### Overview of longitudinal speed of sound, band gap and estimated Vickers hardness for crystals that contain gallium

For 9 crystals that contain gallium we calculated the longitudinal speed of sound, band gap and estimated Vickers hardness with PBE+D3(BJ) in VASP 6.6.1, and the results are in the table below.

```json
[
  {"crystal": "GaSb", "structure": "zinc blende", "longitudinal speed of sound (km/s)": 4.0, "band gap (eV)": 0.000, "estimated Vickers hardness (GPa)": 4.5},
  {"crystal": "AlGa3Sb4", "structure": "P-43m", "longitudinal speed of sound (km/s)": 4.2, "band gap (eV)": 0.305, "estimated Vickers hardness (GPa)": 4.6},
  {"crystal": "GaBP2", "structure": "R3m", "longitudinal speed of sound (km/s)": 7.6, "band gap (eV)": 0.371, "estimated Vickers hardness (GPa)": 12.3},
  {"crystal": "GaAs", "structure": "wurtzite", "longitudinal speed of sound (km/s)": 4.9, "band gap (eV)": 0.413, "estimated Vickers hardness (GPa)": 6.3},
  {"crystal": "GaAs", "structure": "zinc blende", "longitudinal speed of sound (km/s)": 4.9, "band gap (eV)": 0.415, "estimated Vickers hardness (GPa)": 6.3},
  {"crystal": "Al3GaSb4", "structure": "P-43m", "longitudinal speed of sound (km/s)": 4.5, "band gap (eV)": 0.474, "estimated Vickers hardness (GPa)": 4.5},
  {"crystal": "GaP", "structure": "zinc blende", "longitudinal speed of sound (km/s)": 6.1, "band gap (eV)": 1.593, "estimated Vickers hardness (GPa)": 8.0},
  {"crystal": "GaN", "structure": "zinc blende", "longitudinal speed of sound (km/s)": 7.3, "band gap (eV)": 1.678, "estimated Vickers hardness (GPa)": 15.7},
  {"crystal": "GaN", "structure": "wurtzite", "longitudinal speed of sound (km/s)": 7.3, "band gap (eV)": 1.853, "estimated Vickers hardness (GPa)": 15.9}
]
```

GaBP2 comes out with the highest longitudinal speed of sound, at 7.6 km/s, while GaSb has the lowest longitudinal speed of sound, at 4.0 km/s. There is a rough trend that the longitudinal speed of sound is higher where the estimated Vickers hardness is higher.

GaN (wurtzite) and GaBP2 do not follow this. The estimated Vickers hardness of GaN (wurtzite) is higher (15.9 GPa versus 12.3 GPa), but its longitudinal speed of sound of 7.3 km/s is lower than the 7.6 km/s of GaBP2. Looking at the 3 crystals that contain antimony, their longitudinal speed of sound averages 4.2 km/s. The other crystals average 6.3 km/s. Here is a series where one element moves down its group: GaN (zinc blende) 7.3 km/s, GaP 6.1 km/s, GaAs (zinc blende) 4.9 km/s, GaSb 4.0 km/s. The longitudinal speed of sound falls at every step.